Here we look at 20 crystals of space group C2/c. Their band gap and volume per atom, as listed below, are results of calculations with PBE, performed in SIESTA.

```
crystal,band gap (eV),volume per atom (Å³)
Mg2Zn,0.000,19.3
CaCoCl5,0.000,22.6
TiTa2W,0.000,17.3
Ni5Ge3,0.000,12.7
Na3Bi2,0.000,31.4
CaTiCl5,0.206,25.5
CaCrCl5,0.477,24.2
Mo2F5,0.680,16.3
VAg3O4,0.861,15.0
Zr3HfS8,0.924,21.0
SrC2,2.156,19.7
Ga2O3,2.221,13.5
Li2TiO3,2.467,8.9
TaAsO5,3.042,14.2
NaVO3,3.175,14.6
NaInSi2O6,3.332,12.1
Li2ZrO3,3.835,10.4
Li2HfO3,4.357,10.3
Al2O3,4.510,11.9
NaScSi2O6,4.992,11.7
```

Of the crystals in the table, Na3Bi2 has the largest volume per atom, 31.4 Å³, and Li2TiO3 has the smallest, 8.9 Å³. There is a general tendency for the volume per atom to be smaller where the band gap is larger. The tendency does not hold for every pair. Compare SrC2 and Ni5Ge3: SrC2 has the larger band gap (2.156 eV against 0.000 eV), while its volume per atom is larger (19.7 Å³ against 12.7 Å³). One more exception can be observed. Here CaCrCl5 shows a larger band gap than Mg2Zn, with 0.477 eV against 0.000 eV, while the volume per atom of CaCrCl5 (24.2 Å³) is larger than that of Mg2Zn (19.3 Å³). The series Li2TiO3 8.9 Å³, Li2ZrO3 10.4 Å³, Li2HfO3 10.3 Å³ is instructive. Only one element changes, moving down a group of the periodic table, but the volume per atom does not change in one direction throughout. It is useful to divide the table into two groups. For the 3 crystals that contain calcium, the mean volume per atom is 24.1 Å³. For the other crystals it is 15.3 Å³.

One should keep in mind that PBE usually underestimates band gaps compared with measurement. PBE usually gives volumes slightly larger than measured ones, and so densities that are slightly too low.